## Log entry, crystals that contain molybdenum: maximum zone-centre phonon frequency without LO shift, minimum optical phonon frequency and mean nearest-neighbour distance

We ran MACE-MPA-0 calculations in MACE on 16 crystals that contain molybdenum and collected their maximum zone-centre phonon frequency without LO shift, minimum optical phonon frequency and mean nearest-neighbour distance in the table below.

```
crystal                structure  max. phonon at Γ, no LO shift (cm⁻¹)  min. optical phonon at Γ (cm⁻¹)  mean nearest-neighbour distance (Å)
Li3InMo2As2O14               P-1                                   899                             61.8                               1.8207
CrMo2N3                      R32                                   597                             82.8                               2.0980
HfMo3N4                     P2/m                                   596                            −91.9                               2.1988
NbWMoC3                     P3m1                                   564                            −74.8                               2.1659
Cr7MoN8                       Cm                                   533                            −35.6                               2.0189
TiMoC                       P3m1                                   503                            149.8                               2.1155
Ta2MoSi6                    C222                                   402                            133.1                               2.5643
TiWMoSi3                    Amm2                                   378                             97.5                               2.6255
Ti3Al8Mo                    Imm2                                   352                            101.7                               2.6992
Ba2TiMoS6                  P-3m1                                   345                            −60.6                               2.6343
NaMoS3          cubic perovskite                                   328                           −165.1                               2.5588
Al7Ir3WMo                   P312                                   283                             44.8                               2.6422
Al2Mo                     I4/mmm                                   263                            169.4                               2.7049
NbMo4                     I4/mmm                                   207                             54.6                               2.6592
Mn5Ir2Mo                    Amm2                                   203                             71.9                               2.5408
CoW6Mo                     P-6m2                                   150                            −51.5                               2.7103
```

On the whole, the mean nearest-neighbour distance goes down as the maximum zone-centre phonon frequency without LO shift goes up. Expect some exceptions. For Ti3Al8Mo and Mn5Ir2Mo the rule breaks down. The maximum zone-centre phonon frequency without LO shift is 352 cm⁻¹ for Ti3Al8Mo and 203 cm⁻¹ for Mn5Ir2Mo, while the mean nearest-neighbour distance is 2.6992 Å for Ti3Al8Mo and 2.5408 Å for Mn5Ir2Mo, so the mean nearest-neighbour distance of Ti3Al8Mo is larger. No crystal in the table has a mean nearest-neighbour distance above that of CoW6Mo (2.7103 Å) or below that of Li3InMo2As2O14 (1.8207 Å).

Read the minus signs in the frequency column as imaginary frequencies. A structure that shows one is not stable in this form, however reasonable it looks otherwise.